## Band gap and formation energy across a set of crystals that contain tellurium

For 10 crystals that contain tellurium, we calculated the band gap and formation energy with PBE in VASP, and the results are listed in the table. Do not confuse the mean atomic mass with the calculated values. It is taken from the formula.

\begin{tabular}{lrrrr}
\hline
crystal & structure & mean atomic mass (u) & band gap (eV) & formation energy (eV/atom) \\
\hline
Cd3Hg3Te5S & Pmmm & 134.09 & 0.0 & -0.1539 \\
Ti3P2Te3 & P-62m & 73.54 & 0.0 & -0.3307 \\
Ge2BiSb3Te8 & C222 & 124.31 & 0.0 & -0.0177 \\
FeAgTeO & R3m & 76.83 & 0.0 & -0.2638 \\
In2CdTe4 & Ama2 & 121.78 & 0.3 & -0.3653 \\
Zn7Te5Se2 & R3m & 89.54 & 0.5 & -0.5123 \\
Zn2CdTe3 & Imm2 & 104.33 & 0.8 & -0.4571 \\
Ga4TeSeS2 & Pm & 68.70 & 1.0 & -0.4604 \\
Mg2Zn2TeSe3 & Cm & 67.99 & 1.4 & -0.8817 \\
Mg7Te5Se2 & R3m & 69.01 & 1.8 & -0.9647 \\
\hline
\end{tabular}

Compare formation energy and band gap and you find that the higher the formation energy, the smaller the band gap, in most but not all cases. A counterexample is Zn2CdTe3, which has a higher formation energy than Zn7Te5Se2 (-0.4571 eV/atom against -0.5123 eV/atom) and still a band gap that is larger (0.8 eV against 0.5 eV). It helps to group the crystals. Those that contain selenium, 4 in all, have a mean band gap of 1.2 eV, while the others come to 0.2 eV.

As a rule, band gaps from PBE are smaller than those found by measurement.